LAMMPS 22 Jul 2025 calculations with EAM supplied the density, Poisson's ratio and transverse speed of sound of the 8 crystals that contain platinum tabulated below. Being fixed by the formula, the mean atomic mass is listed for reference and was not calculated.

```
crystal             density (g/cm³)  Poisson's ratio  mean atomic mass (u)  transverse speed of sound (km/s)
Fe2Ni2PdPt3 (Pmmm)           14.943             0.38                 115.1                              1.90
Co2Ni4Pt3 (C2/m)             14.487             0.37                 104.2                              1.99
Cu3AgPt (R3m)                12.136             0.37                  98.7                              1.72
FeCoNiPt (Pm)                13.005             0.37                  92.1                              1.96
CuPt8 (I4/mmm)               20.599             0.38                 180.5                              1.88
Fe3CoNi4Pt4 (Pmm2)           14.283             0.38                 103.5                              1.89
Co3Pd3PtW (P-4m2)            13.259             0.40                 109.4                              1.90
FeNiPdPt (R3m)               13.207             0.36                 104.0                              2.06
```

A higher mean atomic mass goes, on the whole, with a higher density. Cu3AgPt runs against this tendency: its mean atomic mass of 98.7 u is higher than that of FeCoNiPt (92.1 u), yet its density, 12.136 g/cm³, is lower than the 13.005 g/cm³ of FeCoNiPt. Volumes per atom of 13.507 Å³ for Cu3AgPt and 11.765 Å³ for FeCoNiPt explain the order. The atoms of Cu3AgPt are heavier, yet they take up more room by a greater factor, so Cu3AgPt is the less dense crystal. Between Cu3AgPt, at 12.136 g/cm³, and CuPt8, at 20.599 g/cm³, lie all other densities of the table.

Whether each of these crystals can actually be made is not shown by such calculations. Some of them exist only on paper.